For 13 crystals of four elements, the formation energy and mean nearest-neighbour distance given below were calculated with PBE using GPAW.

```json
[
  {"crystal": "TiSnPb2O6", "structure": "Fm-3m", "formation energy (eV/atom)": -1.7992, "mean nearest-neighbour distance (Å)": 2.161},
  {"crystal": "NaCaLaI6", "structure": "P312", "formation energy (eV/atom)": -1.6184, "mean nearest-neighbour distance (Å)": 3.191},
  {"crystal": "ScInFeS4", "structure": "Imma", "formation energy (eV/atom)": -0.9317, "mean nearest-neighbour distance (Å)": 2.413},
  {"crystal": "K2Au2I3Br3", "structure": "Fmm2", "formation energy (eV/atom)": -0.8373, "mean nearest-neighbour distance (Å)": 2.770},
  {"crystal": "Ti3Nb3Al2C4", "structure": "P3m1", "formation energy (eV/atom)": -0.7466, "mean nearest-neighbour distance (Å)": 2.269},
  {"crystal": "Rb2Na2Se3S3", "structure": "Cm", "formation energy (eV/atom)": -0.6881, "mean nearest-neighbour distance (Å)": 2.635},
  {"crystal": "LaYRh6Sn4", "structure": "P6/mmm", "formation energy (eV/atom)": -0.6204, "mean nearest-neighbour distance (Å)": 2.774},
  {"crystal": "Al3CuTe2S3", "structure": "P-62m", "formation energy (eV/atom)": -0.4178, "mean nearest-neighbour distance (Å)": 2.343},
  {"crystal": "Ni2PdRuGe4", "structure": "Pm", "formation energy (eV/atom)": -0.3179, "mean nearest-neighbour distance (Å)": 2.427},
  {"crystal": "MgZn2Cd2Te5", "structure": "C2/m", "formation energy (eV/atom)": -0.3167, "mean nearest-neighbour distance (Å)": 2.893},
  {"crystal": "CdHg3Te2Se2", "structure": "Cmm2", "formation energy (eV/atom)": -0.2919, "mean nearest-neighbour distance (Å)": 2.752},
  {"crystal": "In4SbAs2P", "structure": "I-42m", "formation energy (eV/atom)": -0.2111, "mean nearest-neighbour distance (Å)": 2.646},
  {"crystal": "InB2Bi2As", "structure": "Cm", "formation energy (eV/atom)": 0.4946, "mean nearest-neighbour distance (Å)": 2.303}
]
```

InB2Bi2As has the highest formation energy in the table, 0.4946 eV/atom, and TiSnPb2O6 the lowest, −1.7992 eV/atom. Knowing the mean nearest-neighbour distance of a crystal in this table says little about its formation energy. With mean nearest-neighbour distances of 2.269 Å and 2.303 Å, Ti3Nb3Al2C4 and InB2Bi2As are almost equal in this respect. Their formation energies, −0.7466 eV/atom and 0.4946 eV/atom, are not.